**Calculated density, longitudinal speed of sound and elastic constant C13 of crystals that contain gallium**

UPET calculations at the PET-OMat-S+D3(BJ) level gave the density, longitudinal speed of sound and elastic constant C13 of 6 crystals that contain gallium shown in the table.

| crystal | density (g/cm³) | longitudinal speed of sound (km/s) | C13 (GPa) |
|---|---|---|---|
| GaInN2 (P3m1) | 6.485 | 6.15 | 78.7 |
| Ga3InAs4 (P-4m2) | 5.327 | 4.48 | 49.1 |
| Ga2CdSnAs4 (I-42m) | 5.443 | 4.13 | 48.8 |
| Al2GaIn3P6 (P3m1) | 3.970 | 5.57 | 40.2 |
| YScGaN3 (P3m1) | 5.819 | 6.98 | 91.4 |
| GaAlAs2 (R3m) | 4.478 | 5.24 | 35.2 |

The density is highest for GaInN2 (6.485 g/cm³) and lowest for Al2GaIn3P6 (3.970 g/cm³). There is a tendency for the elastic constant C13 to be higher in crystals whose density is higher. One exception is GaInN2. Its density is higher than that of YScGaN3 (6.485 g/cm³ against 5.819 g/cm³), but its elastic constant C13, 78.7 GPa, is lower than that of YScGaN3, 91.4 GPa.